Calculated density of states near the Fermi level and substitution energy of point defects in crystals that contain molybdenum

For 11 point defects in crystals that contain molybdenum, the density of states near the Fermi level and substitution energy were calculated with PBEsol using VASP 6.6.1, and the results are collected in the table below.

| crystal | crystal structure | defect | DOS within 0.4 eV of the Fermi level (states/eV per atom) | substitution energy (eV) |
|---|---|---|---|---|
| Pt2MoSi3 | Pmc2_1 | Ge-doped, cell of 24 atoms | 0.22 | 0.59 |
| TaMo | CsCl type | Hf-doped, cell of 32 atoms | 0.72 | 0.41 |
| LiMoC2 | R-3m | Ti-doped, cell of 28 atoms | 0.43 | -0.21 |
| OsMo3 | Pm-3n | Ru-doped, cell of 32 atoms | 0.97 | 0.16 |
| AlMoB | Cmcm | Sn-doped, cell of 30 atoms | 0.25 | 1.76 |
| AlGaMo6 | Pm-3 | Cd-doped, cell of 32 atoms | 0.44 | 2.13 |
| Ti4MoN5 | C2/m | S-doped, cell of 30 atoms | 0.42 | 2.48 |
| ZrMo2 | I4_1/amd | Nb-doped, −0.8% biaxial strain in the (001) plane, cell of 24 atoms | 0.63 | 0.62 |
| MoN | Amm2 | Nb-doped, −3% biaxial strain in the (10-10) plane, cell of 32 atoms | 0.50 | -1.59 |
| W2MoN3 | P-6m2 | Se-doped, +2% biaxial strain in the (0001) plane, cell of 24 atoms | 0.51 | 4.31 |
| HfMoN2 | P-6m2 | Na-doped, cell of 36 atoms | 0.51 | 1.17 |

In terms of density of states near the Fermi level, the extremes are Ru-doped OsMo3 (0.97 states/eV per atom) and Ge-doped Pt2MoSi3 (0.22 states/eV per atom). There is no obvious connection between the density of states near the Fermi level and the substitution energy of these crystals.

All defects are treated as neutral. Their energies refer to atoms exchanged with the pure elements.